Crystals that contain boron: Young's modulus and elastic constant C33

Here you find calculated Young's modulus and elastic constant C33 for 14 crystals that contain boron. The method is r2SCAN, and the program is the unnamed code.

| crystal | Young's modulus (GPa) | C33 (GPa) |
|---|---|---|
| Mg6Zn2BN (P4/mmm) | 86.5 | 130 |
| InBP2 (P-4m2) | 152.7 | 211 |
| Ti2InB (P6_3/mmc) | 182.6 | 215 |
| GaBP2 (P-4m2) | 216.9 | 238 |
| AlBP2 (P-4m2) | 199.6 | 248 |
| LaMgBN (P4/nmm) | 143.6 | 253 |
| GaBP2 (R3m) | 205.6 | 291 |
| ThLaRu6B4 (P6/mmm) | 270.6 | 374 |
| TiNbB4 (P6/mmm) | 576.4 | 466 |
| Mo2BAs (P-6m2) | 336.7 | 498 |
| B2PN (P-4m2) | 505.9 | 521 |
| MoB (I4_1/amd) | 536.9 | 584 |
| AlGaBN3 (P3m1) | 235.2 | 595 |
| WB (I4_1/amd) | 552.1 | 616 |

Compare the Young's modulus and elastic constant C33 columns. Mostly, where the Young's modulus is higher, the elastic constant C33 is higher too. The trend is not strict. For TiNbB4 the Young's modulus is 576.4 GPa, for AlGaBN3 it is 235.2 GPa. So TiNbB4 has the higher Young's modulus. But the elastic constant C33 of TiNbB4 (466 GPa) is lower than that of AlGaBN3 (595 GPa). Going down a group gives this series: AlBP2 199.6 GPa, GaBP2 (P-4m2) 216.9 GPa, InBP2 152.7 GPa. The Young's modulus shows no steady rise or fall.